This table collects calculated band gap and effective electron mass for 8 crystals of space group P3m1. The calculations were carried out in FLEUR MaX-R8.1 with revPBE. All structures had first been relaxed with PBE, and these relaxed structures were then used for the calculations. Unlike the other columns, the mean atomic mass comes straight from the formula rather than from the calculations.

```
crystal    mean atomic mass (u)  band gap (eV)  electron mass (mₑ)
Zn2CdHgS4                  71.5          0.796               0.117
Al3As2P                    43.6          1.480               0.336
LiCrAsBr                   53.4          0.513               0.995
ZnSnSeS                    73.8          0.731               0.431
LuYO3                      62.4          4.273               0.482
CaGaGeH                    45.9          0.514               0.217
Ca2CdHgS4                  65.2          0.974               0.167
ZnPbSeS                    95.9          1.029               0.400
```

- For these crystals, the band gap and the effective electron mass seem to vary independently of each other.
- Although the band gap of LiCrAsBr (0.513 eV) is very close to that of CaGaGeH (0.514 eV), the effective electron mass is quite different: 0.995 mₑ against 0.217 mₑ.
- Of the crystals in the table, LiCrAsBr has the largest effective electron mass (0.995 mₑ) and Zn2CdHgS4 has the smallest effective electron mass (0.117 mₑ).